### Point defects in crystals that contain thorium: defect formation energy, maximum gap near the Fermi level and maximum shift of a host atom

The defect formation energy, maximum gap near the Fermi level and maximum shift of a host atom of 10 point defects in crystals that contain thorium were calculated with r2SCAN in the unnamed code and are tabulated below.

```
crystal,crystal structure,defect,defect formation energy (eV),max. gap near the Fermi level (eV),max. shift of a host atom (Å)
ThSeO,P4/nmm,"O vacancy, cell of 23 atoms",6.426,0.84,0.05
ThSO,P4/nmm,"O vacancy, cell of 23 atoms",6.342,1.17,0.05
ThRbCuS3,Cmcm,"H interstitial, cell of 37 atoms",1.926,1.29,0.09
Th2SeN2,I4/mmm,"Se vacancy, cell of 24 atoms",4.774,1.45,0.06
ThCl4,I4_1/amd,"Th vacancy, cell of 29 atoms",1.099,2.04,0.59
ThHf2O6,P-31m,"Hf interstitial, cell of 28 atoms",4.012,3.67,0.28
ThCs2Cl6,P-3m1,"Cl interstitial, cell of 28 atoms",1.294,4.65,0.45
Th2SiGeO8,I-4m2,"O interstitial, cell of 49 atoms",1.476,4.97,0.97
ThSiO4,I4_1/amd,"O interstitial, cell of 37 atoms",1.631,5.01,0.51
ThNa2F6,P-62m,"Th-on-Na antisite, cell of 27 atoms",3.467,6.25,0.78
```

The largest maximum gap near the Fermi level, 6.25 eV, belongs to the Th-on-Na antisite in ThNa2F6, the smallest, 0.84 eV, to the O vacancy in ThSeO. Crystals with a larger maximum gap near the Fermi level generally have a larger maximum shift of a host atom.

The Cl interstitial in ThCs2Cl6 departs from this: its maximum gap near the Fermi level is larger than that of the Th vacancy in ThCl4 (4.65 eV against 2.04 eV), yet its maximum shift of a host atom is smaller (0.45 Å against 0.59 Å). The maximum gap near the Fermi level of the O interstitial in Th2SiGeO8 (4.97 eV) is close to that of the O interstitial in ThSiO4 (5.01 eV), while the maximum shift of a host atom is 0.97 Å and 0.51 Å respectively. All defects are neutral. Their energies are given for atoms exchanged with the pure elements.